**Calculated maximum gap near the Fermi level and defect formation energy for point defects in crystals that contain germanium**

For 14 point defects in crystals that contain germanium, the maximum gap near the Fermi level and defect formation energy were calculated with LDA using CP2K. The results are collected in the following table.

```json
[
  {"crystal": "Ge2SiN4", "crystal structure": "Pm", "defect": "Ge-on-Si antisite (site 2 of 2), cell of 28 atoms", "max. gap near the Fermi level (eV)": 3.30, "defect formation energy (eV)": 2.2},
  {"crystal": "Si5GeN8", "crystal structure": "I-4", "defect": "Si vacancy (site 1 of 2), cell of 27 atoms", "max. gap near the Fermi level (eV)": 3.18, "defect formation energy (eV)": 11.1},
  {"crystal": "SiGe5N8", "crystal structure": "I-4", "defect": "H interstitial, cell of 29 atoms", "max. gap near the Fermi level (eV)": 2.67, "defect formation energy (eV)": 1.8},
  {"crystal": "Si3Ge3N8", "crystal structure": "R-3m", "defect": "Ge vacancy (4-fold site), cell of 27 atoms", "max. gap near the Fermi level (eV)": 2.42, "defect formation energy (eV)": 8.7},
  {"crystal": "Sc2Ge2Te5", "crystal structure": "P-3m1", "defect": "Cu interstitial, cell of 37 atoms", "max. gap near the Fermi level (eV)": 0.39, "defect formation energy (eV)": 0.6},
  {"crystal": "Si7Ge", "crystal structure": "R3m", "defect": "Si vacancy (site 2 of 7), cell of 31 atoms", "max. gap near the Fermi level (eV)": 0.33, "defect formation energy (eV)": 3.1},
  {"crystal": "SiGe", "crystal structure": "Cm", "defect": "Si interstitial, cell of 37 atoms", "max. gap near the Fermi level (eV)": 0.31, "defect formation energy (eV)": 3.7},
  {"crystal": "ScGe2SbTe5", "crystal structure": "P3m1", "defect": "Sb-on-Sc antisite, cell of 36 atoms", "max. gap near the Fermi level (eV)": 0.31, "defect formation energy (eV)": 2.9},
  {"crystal": "SiGe3", "crystal structure": "P6_3mc", "defect": "Si-on-Ge antisite (next to 1 Ge and 3 Si), cell of 32 atoms", "max. gap near the Fermi level (eV)": 0.29, "defect formation energy (eV)": -0.1},
  {"crystal": "Ge2Sb2Te5", "crystal structure": "P-3m1", "defect": "Ge vacancy, cell of 35 atoms", "max. gap near the Fermi level (eV)": 0.29, "defect formation energy (eV)": 0.3},
  {"crystal": "GeBiSbTe4", "crystal structure": "R3m", "defect": "Sb vacancy, cell of 27 atoms", "max. gap near the Fermi level (eV)": 0.28, "defect formation energy (eV)": 1.0},
  {"crystal": "GeSb2Te4", "crystal structure": "R3m", "defect": "Ge vacancy, cell of 27 atoms", "max. gap near the Fermi level (eV)": 0.26, "defect formation energy (eV)": 0.9},
  {"crystal": "Si2Ge", "crystal structure": "C2/m", "defect": "Ge-on-Si antisite (next to 2 Ge and 2 Si), −3% biaxial strain in the (001) plane, cell of 36 atoms", "max. gap near the Fermi level (eV)": 0.26, "defect formation energy (eV)": 0.1},
  {"crystal": "Si5Ge3", "crystal structure": "P3m1", "defect": "Ge-on-Si antisite (site 3 of 5), cell of 32 atoms", "max. gap near the Fermi level (eV)": 0.25, "defect formation energy (eV)": -0.1}
]
```

The maximum gap near the Fermi level and the defect formation energy show a broad tendency to go together. Crystals with a larger maximum gap near the Fermi level mostly also have a higher defect formation energy. A counterexample is provided by the H interstitial in SiGe5N8 and the Si interstitial in SiGe. The former has the larger maximum gap near the Fermi level, 2.67 eV as opposed to 0.31 eV, but the lower defect formation energy, 1.8 eV as opposed to 3.7 eV. Each defect is taken as neutral. The energies assume that atoms are exchanged with the pure elements.